Computed volume per atom and transverse speed of sound of selected crystals that contain cadmium

Using SevenNet-l3i5+D3(BJ) in SevenNet, I worked out the volume per atom and transverse speed of sound for 14 crystals that contain cadmium, and these calculated values make up the table below. The mean atomic mass was not calculated but simply worked out from each formula. Calculations of this kind do not show whether all of these crystals can actually be made, and some of them exist only on paper.

| crystal | structure | mean atomic mass (u) | volume per atom (Å³) | transverse speed of sound (km/s) |
|---|---|---|---|---|
| Cd3HgTe2Se2 | P3m1 | 119 | 31.8 | 1.27 |
| HgCdSe2 | P6_3mc | 118 | 29.2 | 1.29 |
| MgZn4CdTe6 | Cm | 97 | 30.2 | 1.66 |
| Mg4ZnCdTe6 | Cm | 87 | 32.6 | 1.62 |
| Cs3CdCl5 | I4/mcm | 76 | 35.7 | 1.37 |
| Be3Cd3Se5S | P3m1 | 66 | 21.8 | 1.60 |
| Mg3ZnCd2Se3S3 | P31m | 58 | 24.4 | 1.96 |
| CdSnO3 | R32 | 56 | 13.3 | 2.51 |
| MgCd4O5 | R3m | 55 | 15.8 | 1.80 |
| Mg3Zn2CdSe3S3 | P31m | 54 | 23.5 | 2.06 |
| Cs2CdS2O6 | R-3m | 49 | 18.0 | 1.90 |
| Cd4SiGeO8 | P2/m | 48 | 11.4 | 2.79 |
| MgCdSn2O6 | R3 | 47 | 12.3 | 3.03 |
| Mg4ZnCdO6 | Pm | 31 | 10.1 | 4.01 |

Looking at the transverse speed of sound, the two ends of the range are Mg4ZnCdO6 at 4.01 km/s and Cd3HgTe2Se2 at 1.27 km/s. There is a general tendency for the transverse speed of sound to be lower where the mean atomic mass is higher. One exception concerns CdSnO3 and Cs2CdS2O6. The mean atomic mass is higher for CdSnO3 (56 u) than for Cs2CdS2O6 (49 u), while the transverse speed of sound of CdSnO3, at 2.51 km/s, is higher than that of Cs2CdS2O6, at 1.90 km/s. The 6 crystals that contain oxygen have a mean transverse speed of sound of 2.67 km/s, whereas the others have a mean of 1.60 km/s.